In this section I turn to 6 crystals of space group P3m1. Their band gap, effective electron mass and effective hole mass, as listed below, come from calculations with PBEsol that I carried out in Elk. The crystal structures used here had previously been relaxed with r2SCAN. Unlike the other columns, the mean atomic mass requires no calculation of the kind described here, since it is fixed by the formula. Band gaps calculated with PBEsol are usually smaller than measured ones.

```
crystal   band gap (eV)  electron mass (mₑ)  mean atomic mass (u)  hole mass (mₑ)
InAlSb2             0.3                0.03                    96           0.068
YInN2               1.2                0.18                    58           0.441
CaMg2AsP            1.3                0.38                    39           0.306
SrMg2AsP            1.3                0.37                    48           0.306
AlInP2              1.4                0.35                    51           0.292
NaAgCl2             1.9                0.38                    50           1.428
```

Of the crystals in the table, NaAgCl2 has the largest band gap, 1.9 eV, and InAlSb2 the smallest, 0.3 eV. On the whole, crystals with a larger effective electron mass also have a larger band gap, although the rule is not without exceptions. A counterexample: CaMg2AsP (effective electron mass 0.38 mₑ, band gap 1.3 eV) and AlInP2 (effective electron mass 0.35 mₑ, band gap 1.4 eV). The effective electron mass of CaMg2AsP is larger, yet its band gap is smaller.